Below are the gap between filled and empty levels, distance to the site's neighbours and change in volume per atom of 20 phosphorus-doped crystals that contain nitrogen. All values were calculated with r2SCAN using VASP 6.6.1.

```
crystal,crystal structure,defect,gap between filled and empty levels (eV),mean distance to neighbours (Å),change in volume (%)
NaNO2,Imm2,"P-doped, cell of 32 atoms",0.64,1.5637,6.60
ScGa5N6,R3,"P-doped, cell of 24 atoms",2.06,2.2534,5.45
ScAl5N6,C2/m,"P-doped, cell of 36 atoms",2.66,2.2689,5.30
Al2GaIn3N6,Cm,"P-doped, cell of 24 atoms",0.43,2.2115,5.00
Ga2InN3,R3,"P-doped, cell of 24 atoms",1.13,2.3315,4.84
Ga4InN5,I-4,"P-doped, cell of 30 atoms",1.23,2.2422,4.15
Mg3MoN4,Pmn2_1,"P-doped, cell of 32 atoms",2.58,2.3911,4.13
Mg3BN3,P4/mmm,"P-doped, cell of 56 atoms",0.07,2.3636,3.73
BaHfN2,P4/nmm,"P-doped, cell of 32 atoms",1.49,2.4206,3.49
Ga3InN4,P3m1,"P-doped, cell of 32 atoms",0.02,2.2939,3.48
BN,zinc blende,"P-doped, cell of 54 atoms",4.11,1.7686,3.47
NiN2O6,Pa-3,"P-doped, cell of 36 atoms",2.84,1.4687,3.32
InAlN2,Cm,"P-doped, cell of 36 atoms",1.13,2.3389,3.32
TaNO,P2_1/c,"P-doped, cell of 24 atoms",0.73,2.4412,2.87
AlN,zinc blende,"P-doped, cell of 54 atoms",2.82,2.1663,2.87
Al6C3N2,R-3m,"P-doped, cell of 44 atoms",0.00,2.1880,2.65
AlGa5N6,R3,"P-doped, cell of 48 atoms",2.39,2.2070,2.63
Ti2N2O,Cmc2_1,"P-doped, cell of 30 atoms",0.93,2.3906,1.50
Ba3SrH6Se12N2,P-6,"P-doped, cell of 24 atoms",0.38,1.6225,-0.06
Ag3SeNO3,R3c,"P-doped, cell of 32 atoms",0.00,1.5734,-2.51
```

The gap between filled and empty levels and the change in volume per atom don't seem to be connected in any clear way here.